The table lists net spin moment per atom and band gap for 9 single layers. All values were calculated with r2SCAN+D3(BJ) in VASP 6.6.1.

| crystal | net moment per atom (μB) | band gap (eV) |
|---|---|---|
| VSnSe2S2 | 0.19 | 0.0 |
| CoO2 | 0.33 | 0.0 |
| ZrHfV2Se8 | 0.19 | 0.0 |
| VTe2 | 0.45 | 0.0 |
| VClO | 0.67 | 0.2 |
| TiCl3 | 0.25 | 0.6 |
| CrSiTe3 | 0.60 | 0.7 |
| VMoO5 | 0.14 | 0.8 |
| VF4 | 0.20 | 1.2 |

In this table, the band gap does not follow the net spin moment per atom in any clear way. At 0.67 μB, the net spin moment per atom of VClO is the largest in the table. The smallest is that of VMoO5, at 0.14 μB.